**Computed formation energy, density and volume per atom of selected crystals of space group P-3m1**

The table lists the formation energy, density and volume per atom of 11 crystals of space group P-3m1, calculated with LDA in VASP 6.6.1. The column of mean atomic mass comes from the chemical formula alone.

| crystal | formation energy (eV/atom) | density (g/cm³) | mean atomic mass (u) | volume per atom (Å³) |
|---|---|---|---|---|
| Hf3CN2 | -1.858 | 13.927 | 95.92 | 11.4 |
| ZnPt2Se3 | -0.389 | 10.251 | 115.41 | 18.7 |
| CoCu2Pd3Sn6 | -0.336 | 9.250 | 101.46 | 18.2 |
| In3Ni2 | -0.241 | 9.135 | 92.37 | 16.8 |
| Pb3SeS2 | -0.585 | 8.174 | 127.45 | 25.9 |
| Ba2LaFe3O9 | -2.489 | 7.144 | 48.34 | 11.2 |
| Ce2ZrO6 | -3.822 | 7.126 | 51.94 | 12.1 |
| GaIn2AsP2 | -0.039 | 6.245 | 72.71 | 19.3 |
| ReMo2O9 | -2.168 | 5.428 | 43.51 | 13.3 |
| TiMoS4 | -1.190 | 4.341 | 45.34 | 17.3 |
| Cs4BaNa7 | 0.023 | 2.277 | 69.16 | 50.4 |

Where the volume per atom is larger, the formation energy is usually higher too. Pb3SeS2 runs against this: its volume per atom is larger than that of In3Ni2 (25.9 Å³ against 16.8 Å³), yet its formation energy is lower (-0.585 eV/atom against -0.241 eV/atom). Range of the volume per atom: from 11.2 Å³ for Ba2LaFe3O9 to 50.4 Å³ for Cs4BaNa7.